**Maximum gap near the Fermi level and defect formation energy of point defects in crystals that contain gallium**

Here I have collected maximum gap near the Fermi level and defect formation energy for 16 point defects in crystals that contain gallium. All values were calculated with PBE, using VASP 6.6.1.

```json
[
  {"crystal": "Al3GaB2As6", "crystal structure": "Cm", "defect": "B vacancy (site 2 of 2), cell of 35 atoms", "max. gap near the Fermi level (eV)": 0.57, "defect formation energy (eV)": 1.167},
  {"crystal": "AlGaIn3N5", "crystal structure": "R3m", "defect": "N vacancy (site 3 of 5), cell of 29 atoms", "max. gap near the Fermi level (eV)": 0.41, "defect formation energy (eV)": 3.593},
  {"crystal": "Al3GaO6", "crystal structure": "Cm", "defect": "Al vacancy (site 2 of 3), cell of 29 atoms", "max. gap near the Fermi level (eV)": 3.49, "defect formation energy (eV)": 12.020},
  {"crystal": "AlGa2P3", "crystal structure": "P3m1", "defect": "P-on-Al antisite, cell of 54 atoms", "max. gap near the Fermi level (eV)": 0.61, "defect formation energy (eV)": 3.029},
  {"crystal": "GaInCu2O4", "crystal structure": "P-3m1", "defect": "Li interstitial, cell of 33 atoms", "max. gap near the Fermi level (eV)": 0.23, "defect formation energy (eV)": -0.132},
  {"crystal": "Sc2AlGaN4", "crystal structure": "P4/mmm", "defect": "Al-on-Sc antisite, cell of 32 atoms", "max. gap near the Fermi level (eV)": 0.22, "defect formation energy (eV)": 1.194},
  {"crystal": "GaAlN2", "crystal structure": "R-3m", "defect": "Al-on-Ga antisite, cell of 28 atoms", "max. gap near the Fermi level (eV)": 2.34, "defect formation energy (eV)": -2.473},
  {"crystal": "GaIn3P4", "crystal structure": "P-4m2", "defect": "P vacancy (next to 4 In), +1.6% biaxial strain in the (001) plane, cell of 31 atoms", "max. gap near the Fermi level (eV)": 0.59, "defect formation energy (eV)": 2.430},
  {"crystal": "GaInCdO4", "crystal structure": "Imma", "defect": "Cd-on-In antisite, cell of 28 atoms", "max. gap near the Fermi level (eV)": 0.64, "defect formation energy (eV)": 2.812},
  {"crystal": "GaIn2B3P3N3", "crystal structure": "P31m", "defect": "B interstitial, cell of 37 atoms", "max. gap near the Fermi level (eV)": 0.24, "defect formation energy (eV)": 3.113},
  {"crystal": "AlGa3P4", "crystal structure": "Amm2", "defect": "Al interstitial, cell of 33 atoms", "max. gap near the Fermi level (eV)": 0.86, "defect formation energy (eV)": 3.106},
  {"crystal": "GaP", "crystal structure": "wurtzite", "defect": "P vacancy, −1.5% biaxial strain in the (0001) plane, cell of 35 atoms", "max. gap near the Fermi level (eV)": 0.58, "defect formation energy (eV)": 3.168},
  {"crystal": "AlGaIn2N4", "crystal structure": "I-4", "defect": "O interstitial, cell of 33 atoms", "max. gap near the Fermi level (eV)": 0.67, "defect formation energy (eV)": 0.895},
  {"crystal": "AlGa3In2N6", "crystal structure": "P3m1", "defect": "N vacancy (site 2 of 6), cell of 35 atoms", "max. gap near the Fermi level (eV)": 0.72, "defect formation energy (eV)": 2.587},
  {"crystal": "Al3GaIn2N6", "crystal structure": "Cm", "defect": "Ga-on-Al antisite (site 3 of 3), cell of 36 atoms", "max. gap near the Fermi level (eV)": 1.46, "defect formation energy (eV)": 1.798},
  {"crystal": "Sc6GaIn2N9", "crystal structure": "P-31m", "defect": "N vacancy (site 1 of 3), cell of 35 atoms", "max. gap near the Fermi level (eV)": 0.65, "defect formation energy (eV)": 2.038}
]
```

Sorting by defect formation energy does not bring the maximum gaps near the Fermi level into any recognisable order. Among the 3 crystals that contain oxygen, the mean defect formation energy is 4.900 eV, compared with 1.973 eV for the remaining ones. Of all entries, the Al vacancy in Al3GaO6 shows the highest defect formation energy (12.020 eV) and the Al-on-Ga antisite in GaAlN2 the lowest (-2.473 eV).

The defect energies are for neutral defects, with atoms exchanged with the pure elements.